**Calculated effective electron mass, effective hole mass and band gap of crystals of space group Amm2**

Calculations with PBEsol in Quantum ESPRESSO 7.5 supplied the effective electron mass, effective hole mass and band gap shown below for 6 crystals of space group Amm2. The crystal structures had previously been relaxed with PBE.

```
crystal     electron mass (mₑ)  hole mass (mₑ)  band gap (eV)
Al4SbAs3                  0.10            0.20          0.658
K4Ag2SbAs                 0.27            1.42          1.073
NbSb2AsO10                0.47            1.85          1.203
BaCaTi2O6                 0.78            1.31          2.222
KScTi2O6                  5.29            1.70          2.494
SrLa4PbO8                 1.21            2.76          2.926
```

In this table the largest band gap belongs to SrLa4PbO8 (2.926 eV) and the smallest to Al4SbAs3 (0.658 eV). Crystals with a larger band gap tend to have a larger effective electron mass as well, although the relation is not strict. Compared with KScTi2O6, SrLa4PbO8 has the larger band gap (2.926 eV against 2.494 eV) and yet the smaller effective electron mass (1.21 mₑ against 5.29 mₑ). Whether every one of these crystals can actually be made is not shown by such calculations. Some are known only on paper.